Computed distance to the site's neighbours and change in volume per atom for a set of point defects in crystals that contain nitrogen

The table lists the distance to the site's neighbours and change in volume per atom of 10 point defects in crystals that contain nitrogen, calculated with PBEsol in VASP.

| crystal | crystal structure | defect | mean distance to neighbours (Å) | change in volume (%) |
|---|---|---|---|---|
| Ge3N4 | P6_3/m | 6.25% O | 1.928 | 2.1 |
| LiCSN | P6_3mc | Zn-doped, cell of 32 atoms | 2.060 | 2.1 |
| Sc3Al2N5 | R-3m | Zn-doped, cell of 40 atoms | 2.183 | 0.8 |
| Sc2AlInN4 | I4/mmm | Si-doped, cell of 32 atoms | 2.425 | 5.2 |
| Ti2CN | R-3m | 25% P | 2.285 | 7.3 |
| Zr2N2O | Immm | 10% V, +3% biaxial strain in the (100) plane | 1.989 | -2.0 |
| Hf2Ti3CN4 | R3m | 6.25% S | 2.378 | 2.5 |
| GaIn5As2N4 | P31m | Si-doped, cell of 36 atoms | 2.497 | -0.3 |
| Ti8Al4CN3 | P-3m1 | 25% Ga | 2.884 | -0.5 |
| TiNb2MoN4 | P-3m1 | 6.25% C | 2.174 | 0.4 |

In this table, distance to the site's neighbours and change in volume per atom show no clear relation. For the 3 crystals that contain aluminium, the mean distance to the site's neighbours is 2.497 Å, against 2.187 Å for the others.